**Crystals of space group R3m: calculated mean nearest-neighbour distance, longitudinal speed of sound, elastic constant C33 and Debye temperature**

The mean nearest-neighbour distance, longitudinal speed of sound, elastic constant C33 and Debye temperature given here for 14 crystals of space group R3m are results of SevenNet-l3i5 calculations run in SevenNet.

<table>
<tr><th>crystal</th><th>mean nearest-neighbour distance (Å)</th><th>longitudinal speed of sound (km/s)</th><th>C33 (GPa)</th><th>elastic Debye temperature (K)</th></tr>
<tr><td>Hf2TaNb2C5</td><td>2.26</td><td>6.718</td><td>478.1</td><td>561.5</td></tr>
<tr><td>Mg2ZnCdO4</td><td>2.17</td><td>6.509</td><td>279.7</td><td>517.2</td></tr>
<tr><td>KNaNb2O6</td><td>2.06</td><td>5.863</td><td>188.1</td><td>322.7</td></tr>
<tr><td>ZrTaSiC</td><td>2.36</td><td>5.711</td><td>275.0</td><td>412.0</td></tr>
<tr><td>Ti3TaCo8</td><td>2.48</td><td>5.574</td><td>304.5</td><td>395.4</td></tr>
<tr><td>TaNbSiC</td><td>2.33</td><td>5.568</td><td>277.5</td><td>408.1</td></tr>
<tr><td>AlIn4P5</td><td>2.51</td><td>5.181</td><td>120.5</td><td>335.2</td></tr>
<tr><td>Si3Ge7</td><td>2.43</td><td>5.179</td><td>118.5</td><td>328.6</td></tr>
<tr><td>TaWC</td><td>2.14</td><td>4.341</td><td>309.3</td><td>273.2</td></tr>
<tr><td>Ga2In2SbAs3</td><td>2.58</td><td>3.738</td><td>87.1</td><td>212.8</td></tr>
<tr><td>Be2Cd3Te5</td><td>2.66</td><td>3.313</td><td>80.1</td><td>175.5</td></tr>
<tr><td>GaHgSbS</td><td>2.50</td><td>3.046</td><td>71.5</td><td>177.7</td></tr>
<tr><td>GaHgSbSe</td><td>2.60</td><td>2.898</td><td>67.3</td><td>164.4</td></tr>
<tr><td>GaHgSbTe</td><td>2.72</td><td>2.748</td><td>54.7</td><td>148.1</td></tr>
</table>

The highest Debye temperature in the table belongs to Hf2TaNb2C5, at 561.5 K, and the lowest to GaHgSbTe, at 148.1 K. A higher Debye temperature mostly goes with a higher longitudinal speed of sound in this table. Compared with KNaNb2O6, TaNbSiC goes against the tendency. Its Debye temperature is higher (408.1 K against 322.7 K), but its longitudinal speed of sound is lower (5.568 km/s against 5.863 km/s).